This table collects the effective electron mass and band gap of 9 crystals that contain oxygen. The values come from PBEsol calculations carried out in GPAW 26.7.0. The mean atomic mass follows directly from each formula and is not a calculated quantity.

| crystal | structure | mean atomic mass (u) | electron mass (mₑ) | band gap (eV) |
|---|---|---|---|---|
| CaAl2SnO6 | R32 | 31 | 0.292 | 1.16 |
| SnCO4 | C2 | 32 | 0.432 | 1.35 |
| KCdCO3F | P-6m2 | 33 | 0.411 | 1.95 |
| ZrHfTiSiO8 | Imm2 | 39 | 1.219 | 2.24 |
| AlInCu2O4 | P-6m2 | 42 | 0.637 | 0.50 |
| RbTiAgO3 | C2/c | 48 | 0.659 | 1.77 |
| Sr3ZrSn2O9 | Cmmm | 49 | 0.314 | 2.63 |
| LaLuYScO6 | R3 | 54 | 0.585 | 3.91 |
| HfSn3O8 | C222 | 55 | 0.319 | 2.46 |

No crystal in the table exceeds the band gap of LaLuYScO6, which is 3.91 eV. None falls below that of AlInCu2O4, which is 0.50 eV. Where the mean atomic mass is higher, the band gap is mostly larger too. The trend does not hold for AlInCu2O4 against SnCO4. Although AlInCu2O4 has a higher mean atomic mass, 42 u compared with 32 u, its band gap of 0.50 eV is smaller than the 1.35 eV of SnCO4. The band gaps from PBEsol are, as a rule, smaller than measured ones.